Maximum shift of a host atom and outward shift of the neighbours in tungsten vacancies

None of the numbers in this table were measured. They are the maximum shift of a host atom and outward shift of the neighbours of 11 tungsten vacancies, computed with PET-MAD-S 1.6 in UPET 0.3.1.

```
crystal  crystal structure                                                                 defect  max. shift of a host atom (Å)  mean outward shift of neighbours (Å)
W4Si7Ge               Amm2                    W vacancy (next to 3 Ge and 7 Si), cell of 35 atoms                          0.205                                 -0.02
Nb2WCN2               P3m1                                            W vacancy, cell of 23 atoms                          0.116                                  0.11
HfWN2                  P-6                              W vacancy (6-fold site), cell of 35 atoms                          0.107                                  0.10
ZrWC                  P3m1                                            W vacancy, cell of 26 atoms                          0.103                                  0.08
WC                 WC type  W vacancy, +0.5% biaxial strain in the (0001) plane, cell of 35 atoms                          0.100                                  0.05
TaW3                 Fm-3m                     W vacancy (next to 4 Ta and 4 W), cell of 31 atoms                          0.092                                 -0.03
W2MoN3                 R32                                            W vacancy, cell of 23 atoms                          0.090                                  0.08
WB2               P6_3/mmc                                            W vacancy, cell of 47 atoms                          0.086                                 -0.04
WP                 WC type                                            W vacancy, cell of 35 atoms                          0.083                                 -0.05
W3Si5Ge                 Cm                            W vacancy (next to 10 Si), cell of 26 atoms                          0.067                                 -0.05
TaW3Si8               Pmmm                              W vacancy (site 1 of 2), cell of 23 atoms                          0.045                                 -0.03
```

The largest maximum shift of a host atom belongs to the W vacancy in W4Si7Ge (0.205 Å), while the W vacancy in TaW3Si8 has the smallest (0.045 Å). As a rule of thumb, the maximum shift of a host atom follows the outward shift of the neighbours here. A crystal whose outward shift of the neighbours is larger mostly has a maximum shift of a host atom that is larger. The tendency does not hold everywhere. Compared with the W vacancy in W4Si7Ge, the W vacancy in ZrWC has a larger outward shift of the neighbours (0.08 Å against -0.02 Å) but a smaller maximum shift of a host atom (0.103 Å against 0.205 Å).